Calculated work function and maximum atomic spin moment for films with (110) faces

The table lists the work function and maximum atomic spin moment of 11 films with (110) faces, all calculated with PBEsol in Quantum ESPRESSO 7.5.

\begin{tabular}{lrrrr}
\hline
crystal & crystal structure & film & work function (eV) & max. spin moment of an atom (μB) \\
\hline
ZrCrN2(110) & P4/mmm & 8.8 Å & 3.0 & 2.39 \\
TiTaO4(110) & I4\_1md & 4.7 Å & 4.3 & 0.45 \\
InCo(110) & CsCl type & 13.0 Å & 4.7 & 0.08 \\
FeCo4(110) & I4/mmm & 3.5 Å & 4.7 & 2.86 \\
CoCu3(110) & P4/mmm & 3.5 Å & 4.8 & 1.84 \\
AlFe3(110) & Fm-3m & 8.0 Å & 4.9 & 2.44 \\
Fe3Co2Ni(110) & P4/mmm & 6.0 Å & 4.9 & 2.89 \\
Co3IrRu(110) & I4mm & 3.7 Å & 5.1 & 1.88 \\
FeCoNi2(110) & Pmmm & 6.0 Å & 5.2 & 2.81 \\
CoNiPdPt(110) & P4mm & 3.8 Å & 5.2 & 2.10 \\
Ni2Pt(110) & I4/mmm & 5.6 Å & 5.3 & 0.86 \\
\hline
\end{tabular}

- The largest maximum atomic spin moment belongs to Fe3Co2Ni(110) (2.89 μB) and the smallest to InCo(110) (0.08 μB).
- Sorting the crystals by maximum atomic spin moment leaves their work function without any recognisable pattern.
- Averaged over the 4 crystals that contain iron, the maximum atomic spin moment comes to 2.75 μB. For the remaining crystals the mean is 1.37 μB.